Calculated elastic constant C13, elastic constant C11 and minimum optical phonon frequency for crystals that contain nitrogen

We calculated the elastic constant C13, elastic constant C11 and minimum optical phonon frequency of 10 crystals that contain nitrogen with PET-OMat-S, using UPET 0.3.1. The table shows the results. The mean atomic mass in the table is not a calculated result but follows directly from the formula.

| crystal | structure | C13 (GPa) | C11 (GPa) | min. optical phonon at Γ (cm⁻¹) | mean atomic mass (u) |
|---|---|---|---|---|---|
| Al5P2N3 | R-3m | 90.01 | 239 | 120.96 | 24 |
| TaVN2 | P3m1 | 196.92 | 259 | 112.36 | 65 |
| Ga4Sb2PN | R3m | 39.23 | 62 | 43.56 | 71 |
| GdInN2 | R-3m | 74.51 | 262 | 88.19 | 75 |
| Ga3InBi2N6 | P31m | 69.31 | 187 | 67.31 | 69 |
| MgGeN2 | P3m1 | 51.40 | 229 | 143.67 | 31 |
| NbMo2CN2 | P3m1 | 182.86 | 570 | 142.54 | 54 |
| Ta2WN3 | P-6 | 194.02 | 500 | 146.68 | 98 |
| Nb6C5N | P-31m | 179.22 | 500 | 159.21 | 53 |
| ZrCdSbN | P3m1 | 45.89 | 37 | 50.11 | 85 |

The elastic constant C11 ranges from 37 GPa for ZrCdSbN to 570 GPa for NbMo2CN2. The elastic constant C13 and the elastic constant C11 tend to rise together: a higher elastic constant C13 usually goes with a higher elastic constant C11. TaVN2 and Nb6C5N break the pattern. The elastic constant C13 is 196.92 GPa for TaVN2 and 179.22 GPa for Nb6C5N, yet the elastic constant C11 of TaVN2, 259 GPa, is lower than the 500 GPa of Nb6C5N. Although TaVN2 and Ta2WN3 are close in elastic constant C13 (196.92 GPa against 194.02 GPa), their elastic constants C11 are clearly apart: 259 GPa for TaVN2 and 500 GPa for Ta2WN3.